### Ionisation energy, band gap and electron affinity of sheets that contain selenium: calculated values

Please find below the ionisation energy, band gap and electron affinity of 12 sheets that contain selenium, which I calculated with LDA in SIESTA 5.4.2. For the structures themselves, I relied on an earlier relaxation with PBEsol.

| crystal | ionisation energy (eV) | band gap (eV) | electron affinity (eV) |
|---|---|---|---|
| Ge4Te2SeS | 4.3 | 0.82 | 3.531 |
| Ge4Se3S | 4.5 | 0.98 | 3.543 |
| WMoSe2S2 | 5.9 | 1.76 | 4.127 |
| Sb2Se3 | 5.4 | 0.78 | 4.584 |
| Pt3SnSe8 | 5.8 | 0.95 | 4.851 |
| PtSnSe2S2 | 5.7 | 0.71 | 4.940 |
| Hf2Sn2Se5S3 | 6.3 | 0.78 | 5.482 |
| HfSeS | 6.0 | 0.49 | 5.507 |
| ZrPtSn2Se4S4 | 6.1 | 0.55 | 5.539 |
| SnSeS | 6.4 | 0.82 | 5.586 |
| HfSe2 | 6.7 | 0.78 | 5.879 |
| HfSn3Se4S4 | 6.5 | 0.31 | 6.158 |

The band gap is largest for WMoSe2S2 and smallest for HfSn3Se4S4, at 1.76 eV and 0.31 eV. There is a general tendency for the electron affinity to be smaller where the band gap is larger.

For SnSeS and PtSnSe2S2 the tendency is reversed. The band gap is 0.82 eV for SnSeS and 0.71 eV for PtSnSe2S2, while the electron affinity is 5.586 eV and 4.940 eV, so that the electron affinity of SnSeS is larger despite its larger band gap. Taking separately the 4 crystals that contain hafnium, I find a mean band gap of 0.59 eV, compared with 0.92 eV for the other crystals.